Reading a table of mean nearest-neighbour distance, surface energy, work function and density of states near the Fermi level for films that contain nitrogen

We calculated the mean nearest-neighbour distance, surface energy, work function and density of states near the Fermi level of 11 films that contain nitrogen with PBE, running the calculations in VASP. The table gathers the results.

| crystal | crystal structure | film | mean nearest-neighbour distance (Å) | surface energy (J/m²) | work function (eV) | DOS within 0.2 eV of the Fermi level (states/eV per atom) |
|---|---|---|---|---|---|---|
| ZrTiN2(110) | P4/mmm | 11.1 Å | 2.166 | 1.2 | 2.440 | 0.42 |
| HfTiVN3(010) | Imm2 | 4.4 Å | 2.098 | 1.2 | 2.826 | 0.47 |
| Zr5CN4(110) | I4/mmm | 9.2 Å | 2.210 | 1.4 | 2.370 | 0.33 |
| Hf2TiN3(110) | I4/mmm | 6.7 Å | 2.148 | 1.4 | 2.318 | 0.38 |
| MoN(110) | I4/mmm | 8.0 Å | 2.015 | 1.6 | 3.807 | 0.50 |
| TiMo3CN(100) | Imm2 | 6.4 Å | 2.056 | 2.1 | 3.998 | 0.91 |
| Mo2N(10-10) | P6_3/mmc | 7.5 Å | 2.124 | 2.6 | 4.731 | 0.68 |
| VN(11-20) | P6_3/mmc | 5.5 Å | 1.924 | 2.7 | 3.770 | 0.62 |
| Ti2N(001) | rutile | 7.6 Å | 2.008 | 2.7 | 3.173 | 0.97 |
| TaN(11-20) | WC type | 7.4 Å | 2.152 | 3.1 | 4.422 | 0.54 |
| Hf4C3N(11-20) | R-3m | 4.9 Å | 2.246 | 3.6 | 3.513 | 0.49 |

Sort the rows by density of states near the Fermi level and the mean nearest-neighbour distance mostly drops as you go, so a higher density of states near the Fermi level usually means a smaller mean nearest-neighbour distance. Mo2N(10-10) and MoN(110) run against this tendency. Mo2N(10-10) has the higher density of states near the Fermi level of the two (0.68 states/eV per atom and 0.50 states/eV per atom), while its mean nearest-neighbour distance is larger (2.124 Å and 2.015 Å). The same kind of deviation appears for TaN(11-20) and HfTiVN3(010). Although TaN(11-20) has the higher density of states near the Fermi level of the two (0.54 states/eV per atom versus 0.47 states/eV per atom), its mean nearest-neighbour distance is larger: 2.152 Å for TaN(11-20) and 2.098 Å for HfTiVN3(010). Scanning the mean nearest-neighbour distance column, you will find the largest value for Hf4C3N(11-20), at 2.246 Å, and the smallest for VN(11-20), at 1.924 Å.